### Crystals that contain platinum and their calculated effective hole mass, density and mean nearest-neighbour distance

The table below gives the effective hole mass, density and mean nearest-neighbour distance of 13 crystals that contain platinum, as calculated with r2SCAN in GPAW.

| crystal | structure | hole mass (mₑ) | density (g/cm³) | mean nearest-neighbour distance (Å) |
|---|---|---|---|---|
| HfPtGe | half-Heusler | 0.311 | 12.8 | 2.6572 |
| HfPtSi | half-Heusler | 0.403 | 11.9 | 2.6308 |
| ZrPtGe | half-Heusler | 0.369 | 10.2 | 2.6701 |
| TiMnAlPt | F-43m | 0.453 | 9.8 | 2.6109 |
| Ti4PdPt3Sn4 | P-43m | 0.745 | 9.5 | 2.6631 |
| ScPtSb | half-Heusler | 0.215 | 9.4 | 2.7521 |
| HgPtS2 | P3m1 | 0.462 | 8.0 | 2.6516 |
| Cs2PdPt2Se4 | Fmmm | 1.017 | 6.7 | 2.7510 |
| HfPtSn2Se8 | C2/m | 0.658 | 6.6 | 2.5961 |
| HfTiPt2S8 | C2/m | 0.573 | 5.9 | 2.4259 |
| Cs2PtC2 | P-3m1 | 0.389 | 5.5 | 2.2353 |
| Ag2PtCl6 | Fm-3m | 1.738 | 5.0 | 2.5278 |
| Li2PtCl6 | Fm-3m | 2.146 | 3.3 | 2.5448 |

In general, a larger effective hole mass is accompanied by a lower density, though the relation is not strict. The tendency does not hold for Ti4PdPt3Sn4 and Cs2PtC2. With an effective hole mass of 0.745 mₑ, Ti4PdPt3Sn4 lies above Cs2PtC2 at 0.389 mₑ, yet the density of Ti4PdPt3Sn4 is higher, with 9.5 g/cm³ against 5.5 g/cm³. The effective hole mass ranges from 0.215 mₑ for ScPtSb to 2.146 mₑ for Li2PtCl6.